**Memo on band gap and volume per atom of crystals of three elements**

For 9 crystals of three elements I calculated the band gap and volume per atom with WC in Quantum ESPRESSO. The results are in the table that follows. With WC, calculated band gaps usually come out below the measured ones.

```
crystal	structure	band gap (eV)	volume per atom (Å³)
TiNbC2	P4/mmm	0.000	10.6
ScGaN2	P4/mmm	0.000	10.5
Ga2MoO6	P4_2/mnm	0.589	10.4
KGaIn2	F-43m	0.000	25.5
LaAlO3	cubic perovskite	3.407	10.8
MgZn3O4	Amm2	1.207	12.4
LiTaO3	R3c	3.716	10.6
Ba3AsN	Pm-3m	0.000	30.9
VMoN2	P-3m1	0.000	9.2
```

Of all entries, Ba3AsN shows the largest volume per atom (30.9 Å³), while VMoN2 shows the smallest volume per atom (9.2 Å³). Knowing the volume per atom of a crystal in this set tells me little about its band gap. A close match in volume per atom does not mean a close match in band gap. Ga2MoO6 (10.4 Å³) and LiTaO3 (10.6 Å³) show this, with band gaps of 0.589 eV and 3.716 eV.